**Electron affinity, ionisation energy and minimum direct gap of films that contain germanium**

The electron affinity, ionisation energy and minimum direct gap in this table came from HSE06@PBE calculations run in GPAW 26.7.0, one for each of the 12 films that contain germanium. Before any of this, the crystal structures had been relaxed with r2SCAN.

```
crystal         crystal structure              film  electron affinity (eV)  ionisation energy (eV)  minimum direct gap (eV)
Ge2SnN4(010)               P2_1/m             8.0 Å                   5.318                     6.6                     1.26
GeSnO4(100)                 I-4m2             5.8 Å                   4.764                     7.7                     3.25
Ge2SiN4(010)               P2_1/m             7.6 Å                   4.454                     6.7                     2.26
SiGeO4(001)                    C2            19.0 Å                   4.429                     9.5                     5.07
CdGeP2(110)                 I-42d             8.1 Å                   4.207                     5.8                     1.71
Ge2TeSe(010)                   Cm             8.1 Å                   3.921                     5.1                     1.42
Al2Ge2O7(001)                C2/c             9.1 Å                   3.855                     9.3                     5.42
Si3Ge(110)                   Cmcm  12.7 Å, H-capped                   3.462                     5.0                     1.60
SiGe3(100)                   C2/m  13.0 Å, H-capped                   3.384                     4.7                     1.36
Si4GeSn(11-20)               P3m1   4.0 Å, H-capped                   2.724                     5.4                     2.70
Mg2Ge(111)           antifluorite             7.3 Å                   2.445                     3.6                     1.32
CsGeBr2Cl(010)                 Cm             4.0 Å                   2.071                     6.4                     4.34
```

Al2Ge2O7(001) stood out with the largest minimum direct gap of the set, 5.42 eV, and Ge2SnN4(010) with the smallest minimum direct gap, 1.26 eV. Crystals whose minimum direct gap was larger usually had an ionisation energy that was higher as well, with some exceptions.

One exception was Si3Ge(110) against Ge2SnN4(010). Si3Ge(110) had the larger minimum direct gap (1.60 eV against 1.26 eV), yet its ionisation energy was lower, 5.0 eV against 6.6 eV. CsGeBr2Cl(010) and Ge2SiN4(010) broke the pattern too: CsGeBr2Cl(010) had the larger minimum direct gap, 4.34 eV against 2.26 eV, yet its ionisation energy was lower, 6.4 eV against 6.7 eV. We grouped together the 3 crystals that contain oxygen. Their minimum direct gap averaged 4.58 eV, while the other crystals averaged 2.00 eV.